Using PBEsol in VASP, we computed the band gap and maximum zone-centre phonon frequency without LO shift of 16 crystals of space group P-4m2. The table summarizes these results.

```json
[
  {"crystal": "KLiH2S2", "band gap (eV)": 3.0, "max. phonon at Γ, no LO shift (cm⁻¹)": 2529.01},
  {"crystal": "AlB2N3", "band gap (eV)": 2.1, "max. phonon at Γ, no LO shift (cm⁻¹)": 1151.24},
  {"crystal": "Sc2AlInN4", "band gap (eV)": 1.7, "max. phonon at Γ, no LO shift (cm⁻¹)": 669.53},
  {"crystal": "YTaO4", "band gap (eV)": 2.3, "max. phonon at Γ, no LO shift (cm⁻¹)": 664.31},
  {"crystal": "HfTiN2F2", "band gap (eV)": 2.2, "max. phonon at Γ, no LO shift (cm⁻¹)": 651.50},
  {"crystal": "LaNbO4", "band gap (eV)": 1.4, "max. phonon at Γ, no LO shift (cm⁻¹)": 633.29},
  {"crystal": "AlGa3Sb2As2", "band gap (eV)": 0.3, "max. phonon at Γ, no LO shift (cm⁻¹)": 349.83},
  {"crystal": "Ti2Pt2SiGe", "band gap (eV)": 0.9, "max. phonon at Γ, no LO shift (cm⁻¹)": 340.15},
  {"crystal": "Al5GaSb6", "band gap (eV)": 0.9, "max. phonon at Γ, no LO shift (cm⁻¹)": 335.28},
  {"crystal": "GaSbP2", "band gap (eV)": 0.0, "max. phonon at Γ, no LO shift (cm⁻¹)": 305.17},
  {"crystal": "Mg2TeSe", "band gap (eV)": 1.9, "max. phonon at Γ, no LO shift (cm⁻¹)": 292.80},
  {"crystal": "Cu2AsF", "band gap (eV)": 0.0, "max. phonon at Γ, no LO shift (cm⁻¹)": 292.23},
  {"crystal": "ZrTiCo2Bi2", "band gap (eV)": 0.9, "max. phonon at Γ, no LO shift (cm⁻¹)": 250.99},
  {"crystal": "Bi2SeCl2O", "band gap (eV)": 0.8, "max. phonon at Γ, no LO shift (cm⁻¹)": 249.00},
  {"crystal": "KInSe2", "band gap (eV)": 0.8, "max. phonon at Γ, no LO shift (cm⁻¹)": 217.52},
  {"crystal": "Zr2GaSb3", "band gap (eV)": 0.0, "max. phonon at Γ, no LO shift (cm⁻¹)": 205.65}
]
```

In most cases, the crystals with a larger band gap also have a higher maximum zone-centre phonon frequency without LO shift. Mg2TeSe and AlGa3Sb2As2 run against this trend. Mg2TeSe has the larger band gap (1.9 eV against 0.3 eV). Yet its maximum zone-centre phonon frequency without LO shift is lower (292.80 cm⁻¹ against 349.83 cm⁻¹). The mean band gap is 0.3 eV over the 4 crystals that contain gallium. It is 1.5 eV over the remaining crystals.